Maximum shift of a host atom and outward shift of the neighbours for point defects in crystals that contain magnesium

The following table contains calculated maximum shift of a host atom and outward shift of the neighbours for 15 point defects in crystals that contain magnesium. All calculations used PET-OMat-S and were run in UPET.

```
crystal      crystal structure                                                                                 defect  max. shift of a host atom (Å)  mean outward shift of neighbours (Å)
Mg3Te2Se                 I-4m2                                   Mg vacancy (next to 2 Se and 2 Te), cell of 29 atoms                            0.7                                -0.235
MgGeCS                    Pmm2                                                     S-on-Ge antisite, cell of 32 atoms                            0.4                                -0.158
MgGa3InCdO8                R3m                                                           Ga vacancy, cell of 27 atoms                            0.3                                 0.222
MgFeF4                    Cmmm                                                           Mg vacancy, cell of 23 atoms                            0.3                                 0.220
MgBC                     P-6m2                                                            B vacancy, cell of 35 atoms                            0.3                                 0.183
LiMgVO4                   Cmcm                                                     Mg-on-V antisite, cell of 28 atoms                            0.3                                 0.196
MgZnSe2                     Cm  Mg vacancy (site 2 of 2), +0.8% biaxial strain in the (10-10) plane, cell of 31 atoms                            0.2                                -0.078
MgZnO2                    C2/m                                                           Mg vacancy, cell of 47 atoms                            0.2                                 0.159
MgTe               zinc blende                                                           Mg vacancy, cell of 31 atoms                            0.2                                -0.155
Mg4ZnCdO6                P-3m1                                      Cd-on-Mg antisite (site 2 of 2), cell of 48 atoms                            0.1                                 0.124
CaMg2                 P6_3/mmc                                                    Mg-on-Ca antisite, cell of 36 atoms                            0.1                                -0.035
Mg7ZnS8                   Cmmm                                             Mg vacancy (site 2 of 4), cell of 31 atoms                            0.1                                 0.089
MgZn3SeS3                  R3m                             Mg-on-Zn antisite (next to 3 S and 1 Se), cell of 32 atoms                            0.1                                 0.065
KMgF3         cubic perovskite                                                            F vacancy, cell of 39 atoms                            0.1                                 0.081
MgMnO2                    C2/m                                                    Mn-on-Mg antisite, cell of 32 atoms                            0.1                                 0.059
```

The values of outward shift of the neighbours span the interval between -0.235 Å, for the Mg vacancy in Mg3Te2Se, and 0.222 Å, for the Ga vacancy in MgGa3InCdO8. The data do not reveal any clear connection between the maximum shift of a host atom and the outward shift of the neighbours. A mean outward shift of the neighbours of -0.083 Å is found for the 3 crystals that contain selenium, and a mean of 0.082 Å for all others.